The density and bulk modulus given below were computed for 12 crystals that contain platinum at the optB88-vdW level, with CP2K 2026.2 used for all runs.

| crystal | density (g/cm³) | bulk modulus (GPa) |
|---|---|---|
| K2PtH4 (I4/mmm) | 3.684 | 18.6 |
| Rb2PtH4 (I4/mmm) | 4.258 | 16.6 |
| Cs2PtI6 (Fm-3m) | 5.344 | 14.0 |
| HfPtS4 (P2/m) | 6.683 | 39.9 |
| PtS2 (CdI2 type) | 7.632 | 53.7 |
| PtSnTe4 (P-3m1) | 7.710 | 44.4 |
| PtP2 (Pa-3) | 8.812 | 167.8 |
| Pt4Si3Ge5 (P-43m) | 9.259 | 112.4 |
| ScPt (CsCl type) | 11.157 | 143.3 |
| Pt2BrN (P-4m2) | 11.666 | 114.4 |
| AlPt (CsCl type) | 12.453 | 180.7 |
| AuPt (P4/mmm) | 19.317 | 190.9 |

Of all entries, AuPt has the highest bulk modulus, at 190.9 GPa, while Cs2PtI6 has the lowest bulk modulus, at 14.0 GPa. A higher bulk modulus mostly goes together with a higher density in this table. Exceptions exist, such as K2PtH4 compared with Cs2PtI6. The bulk modulus of K2PtH4 (18.6 GPa) is higher than that of Cs2PtI6 (14.0 GPa), but its density (3.684 g/cm³) is lower than 5.344 g/cm³.